### The surface energy, band gap and electron affinity of films that contain gallium from calculation

We calculated the surface energy, band gap and electron affinity of 12 films that contain gallium with PBEsol, using GPAW, and collected the results in the table below.

\begin{tabular}{lrrrrr}
\hline
crystal & crystal structure & film & surface energy (J/m²) & band gap (eV) & electron affinity (eV) \\
\hline
LiGaS2(100) & Pna2\_1 & 6.5 Å & 0.53 & 2.469 & 3.5 \\
AlGa2As2P(100) & I-4m2 & 4.0 Å & 0.68 & 1.719 & 3.6 \\
Ga3SbAs2(100) & Imm2 & 4.1 Å & 0.51 & 1.287 & 3.8 \\
GaCuTe2(110) & I-42d & 8.5 Å & 0.40 & 0.836 & 3.9 \\
GaAs(10-10) & wurtzite & 6.9 Å & 0.57 & 1.069 & 3.9 \\
GaP(11-20) & wurtzite & 9.7 Å & 0.77 & 1.518 & 4.0 \\
AlGa2Bi3(100) & I-4m2 & 9.0 Å & 0.43 & 0.172 & 4.0 \\
Ga2AsCl(100) & Pmn2\_1 & 8.0 Å & 0.21 & 1.225 & 4.1 \\
VGaC2(11-20) & P6\_3mc & 5.0 Å & 2.09 & 0.354 & 4.2 \\
AlGaBSb3(11-20) & P3m1 & 8.3 Å & 0.50 & 0.433 & 4.3 \\
GaInAs2(010) & Cm & 6.2 Å & 0.63 & 0.274 & 4.7 \\
AlGa4InAs6(010) & Cm & 6.1 Å & 0.69 & 0.223 & 5.0 \\
\hline
\end{tabular}

A larger electron affinity was, as a rule, accompanied by a smaller band gap. The tendency did not hold for AlGaBSb3(11-20) compared with AlGa2Bi3(100): with a larger electron affinity (4.3 eV against 4.0 eV), AlGaBSb3(11-20) had a larger band gap, 0.433 eV against 0.172 eV. GaP(11-20) and GaCuTe2(110) also departed from the trend. Although the electron affinity of GaP(11-20) (4.0 eV) was larger than that of GaCuTe2(110) (3.9 eV), the band gap of GaP(11-20) was larger, at 1.518 eV compared with 0.836 eV. Of the crystals listed, AlGa4InAs6(010) had the largest electron affinity (5.0 eV) and LiGaS2(100) the smallest (3.5 eV).